## Table: change in volume per atom, substitution energy, density of states near the Fermi level and distance to the site's neighbours of point defects in crystals that contain zirconium

This table holds change in volume per atom, substitution energy, density of states near the Fermi level and distance to the site's neighbours of 9 point defects in crystals that contain zirconium, each computed with rVV10 using the unnamed code.

<table>
<tr><th>crystal</th><th>crystal structure</th><th>defect</th><th>change in volume (%)</th><th>substitution energy (eV)</th><th>DOS within 0.4 eV of the Fermi level (states/eV per atom)</th><th>mean distance to neighbours (Å)</th></tr>
<tr><td>Zr2TiSe4S2</td><td>P3m1</td><td>Ta-doped, cell of 36 atoms</td><td>−1.3</td><td>1.67</td><td>0.370</td><td>2.636</td></tr>
<tr><td>ZrTiSe4</td><td>P2/m</td><td>As-doped, cell of 24 atoms</td><td>−0.9</td><td>1.62</td><td>0.276</td><td>2.644</td></tr>
<tr><td>Zr2HfTe2Se2S2</td><td>C2</td><td>Ti-doped, cell of 27 atoms</td><td>−1.5</td><td>0.82</td><td>0.229</td><td>2.651</td></tr>
<tr><td>ZrWTe2S2</td><td>P-6m2</td><td>As-doped, cell of 24 atoms</td><td>−1.6</td><td>0.60</td><td>0.532</td><td>2.561</td></tr>
<tr><td>ZrMo3Te8</td><td>Pm</td><td>P-doped, cell of 24 atoms</td><td>−0.5</td><td>0.41</td><td>0.593</td><td>2.504</td></tr>
<tr><td>ZrSnTe4</td><td>P-3m1</td><td>Bi-doped, cell of 24 atoms</td><td>1.0</td><td>0.24</td><td>0.522</td><td>3.109</td></tr>
<tr><td>Zr2TiWTe8</td><td>P-1</td><td>Sc-doped, cell of 36 atoms</td><td>0.3</td><td>−0.45</td><td>0.564</td><td>2.893</td></tr>
<tr><td>Zr3TiTe7Se</td><td>P3m1</td><td>I-doped, cell of 36 atoms</td><td>0.7</td><td>−0.60</td><td>0.500</td><td>3.032</td></tr>
<tr><td>Zr3Te2</td><td>I4/mmm</td><td>Se-doped, cell of 25 atoms</td><td>−1.0</td><td>−0.76</td><td>0.765</td><td>2.814</td></tr>
</table>

The distance to the site's neighbours is largest for Bi-doped ZrSnTe4 and smallest for P-doped ZrMo3Te8, at 3.109 Å and 2.504 Å. The change in volume per atom and the distance to the site's neighbours tend to rise together, with some exceptions. Not every pair follows this. For P-doped ZrMo3Te8 the change in volume per atom is −0.5 %, for Ti-doped Zr2HfTe2Se2S2 it is −1.5 %, yet the distance to the site's neighbours of P-doped ZrMo3Te8, at 2.504 Å, is smaller than the 2.651 Å of Ti-doped Zr2HfTe2Se2S2. The mean distance to the site's neighbours is 2.616 Å among the 3 crystals that contain sulfur and 2.833 Å among the rest.

Defects are neutral, and their energies are for atoms exchanged with the pure elements.